For each of 6 zirconium-doped crystals, the table gives gap between filled and empty levels and distance to the site's neighbours. Values are results of rVV10 calculations carried out with the unnamed plane-wave code.

| crystal | crystal structure | defect | gap between filled and empty levels (eV) | mean distance to neighbours (Å) |
|---|---|---|---|---|
| WS2 | P6_3/mmc | Zr-doped, cell of 24 atoms | 0.00 | 2.53 |
| SnS2 | R-3m | Zr-doped, cell of 36 atoms | 0.41 | 2.61 |
| TiSnSeS3 | P3m1 | Zr-doped, cell of 36 atoms | 0.04 | 2.65 |
| MoSe2 | P6_3/mmc | Zr-doped, cell of 24 atoms | 0.00 | 2.66 |
| HfS3 | P2_1/m | Zr-doped, cell of 48 atoms | 1.17 | 2.67 |
| SnSe2 | CdI2 type | Zr-doped, cell of 27 atoms | 0.00 | 2.75 |

The gap between filled and empty levels and the distance to the site's neighbours show no consistent trend with respect to each other here. A mean gap between filled and empty levels of 0.01 eV is found for the 3 crystals that contain selenium, and one of 0.53 eV for the rest.